This entry covers 6 films with (10-10) faces. Their band gap and surface energy were calculated with AM05, using SIESTA.

<table>
<tr><th>crystal</th><th>crystal structure</th><th>film</th><th>band gap (eV)</th><th>surface energy (J/m²)</th></tr>
<tr><td>MgZnSe2(10-10)</td><td>P6_3mc</td><td>3.6 Å</td><td>2.703</td><td>0.4</td></tr>
<tr><td>MgTe(10-10)</td><td>NiAs type</td><td>18.3 Å</td><td>1.165</td><td>0.5</td></tr>
<tr><td>PtTe2(10-10)</td><td>CdI2 type</td><td>10.5 Å</td><td>0.000</td><td>0.7</td></tr>
<tr><td>AlP(10-10)</td><td>wurtzite</td><td>16.7 Å</td><td>1.738</td><td>0.8</td></tr>
<tr><td>NiCuSb2(10-10)</td><td>P-3m1</td><td>10.5 Å</td><td>0.000</td><td>0.9</td></tr>
<tr><td>Zr2BC(10-10)</td><td>R-3m</td><td>4.8 Å</td><td>0.000</td><td>2.8</td></tr>
</table>

A higher surface energy usually goes with a smaller band gap here. This is a tendency, not a strict rule. AlP(10-10) and MgTe(10-10) do not fit the tendency. The surface energy is 0.8 J/m² for AlP(10-10) and 0.5 J/m² for MgTe(10-10). The band gap is 1.738 eV for AlP(10-10) and 1.165 eV for MgTe(10-10), so the band gap of AlP(10-10) is larger. Zr2BC(10-10) has the highest surface energy in the table, at 2.8 J/m². MgZnSe2(10-10) has the lowest, at 0.4 J/m².